### Calculated volume per atom and formation energy of crystals of three elements

Each row of the table is one of 11 crystals of three elements. The columns give volume per atom and formation energy, calculated with PBE and the program VASP.

```
crystal,structure,volume per atom (Å³),formation energy (eV/atom)
Y3ScO6,R3,14.0,-3.543
Sc2ZnO4,R3m,12.6,-2.853
Ti3GeO8,Immm,10.5,-2.664
HfPbO3,Amm2,14.6,-2.584
MnZnF4,I4_1/a,12.2,-2.286
SrPbO3,P3m1,15.5,-1.548
ZnGeO2,P-4m2,14.5,-0.998
V9Ga4Fe3,Pm,12.9,-0.223
In7Au4Sb,R3m,25.2,-0.212
TaNbW3,I4mm,16.8,-0.085
In2AsN,Pmm2,22.0,0.102
```

For In2AsN the formation energy is 0.102 eV/atom, the highest value in the table. For Y3ScO6 it is −3.543 eV/atom, the lowest value. Next we compare the formation energy with the volume per atom. Crystals with a higher formation energy mostly have a larger volume per atom as well. An exception to the trend: MnZnF4 has a higher formation energy than Y3ScO6 (−2.286 eV/atom against −3.543 eV/atom), but a smaller volume per atom (12.2 Å³ against 14.0 Å³). Split the table into two groups. The 6 crystals that contain oxygen have a mean formation energy of −2.365 eV/atom. The others have a mean of −0.541 eV/atom.